# Crystals that contain scandium, calculated volume per atom and effective hole mass

This table gives 12 crystals that contain scandium with their volume per atom and effective hole mass, calculated in VASP 6.6.1 with r2SCAN+rVV10. Mean atomic mass is not a calculated result. It follows from the formula.

| crystal | mean atomic mass (u) | volume per atom (Å³) | hole mass (mₑ) |
|---|---|---|---|
| YScInN3 (I4mm) | 48 | 12.9 | 0.41 |
| Y6ScInN8 (P2/m) | 50 | 13.9 | 0.49 |
| YScGaN3 (Imm2) | 41 | 11.9 | 0.50 |
| ScGeSbS4 (R3m) | 53 | 22.5 | 0.65 |
| ScAlIn2N4 (Cm) | 45 | 13.8 | 1.35 |
| Sc2Ge2S5 (P-3m1) | 44 | 20.7 | 0.40 |
| YSc4InN6 (Cm) | 39 | 12.2 | 0.43 |
| LaScAl2O6 (P4/mmm) | 33 | 10.1 | 0.85 |
| ScTaSn2O6 (Pmm2) | 56 | 13.6 | 0.49 |
| Sc2AlN3 (Immm) | 26 | 10.4 | 0.40 |
| ScBN2 (Pmm2) | 21 | 10.3 | 1.20 |
| Y3Sc2In3N8 (Cm) | 51 | 13.1 | 0.56 |

For Sc2AlN3 and ScBN2, volume per atom nearly matches (10.4 Å³ vs 10.3 Å³), but effective hole mass does not (0.40 mₑ vs 1.20 mₑ). Sorting by volume per atom gives no clear trend in effective hole mass. Crystals that contain aluminium (3 of them) average 0.87 mₑ in effective hole mass. The others average 0.57 mₑ.